Electron affinity, ionisation energy and minimum direct gap of films that contain mercury

This table gathers calculated values of electron affinity, ionisation energy and minimum direct gap for 8 films that contain mercury. The calculations used PBEsol and were run in Quantum ESPRESSO. The geometries used here come from earlier relaxations with PBE.

| crystal | crystal structure | film | electron affinity (eV) | ionisation energy (eV) | minimum direct gap (eV) |
|---|---|---|---|---|---|
| ZnHg2Te3(010) | Imm2 | 13.8 Å | 4.53 | 5.018 | 0.49 |
| HgTe(110) | zinc blende | 9.4 Å | 4.44 | 5.016 | 0.57 |
| HgSe(110) | zinc blende | 6.6 Å | 4.75 | 5.373 | 0.62 |
| ZnHg4S5(11-20) | R3m | 8.3 Å | 4.87 | 5.741 | 0.88 |
| CdHgTeSe(11-20) | R3m | 9.1 Å | 4.44 | 5.346 | 0.91 |
| MgHgTeSe(11-20) | R3m | 13.5 Å | 4.36 | 5.304 | 0.94 |
| CdHgS2(11-20) | R3m | 8.4 Å | 4.79 | 5.837 | 1.05 |
| Hg2As3I(001) | C2/c | 4.2 Å | 3.89 | 5.121 | 1.41 |

Crystals with a larger electron affinity tend to have a higher ionisation energy as well. The trend does not hold for ZnHg2Te3(010) and MgHgTeSe(11-20). Although ZnHg2Te3(010) has the larger electron affinity (4.53 eV versus 4.36 eV), its ionisation energy of 5.018 eV is lower than the 5.304 eV of MgHgTeSe(11-20). In this set, the ionisation energy spans 5.016 eV (HgTe(110)) to 5.837 eV (CdHgS2(11-20)). On average, the ionisation energy is 5.171 eV for the 4 crystals that contain tellurium and 5.518 eV for the others.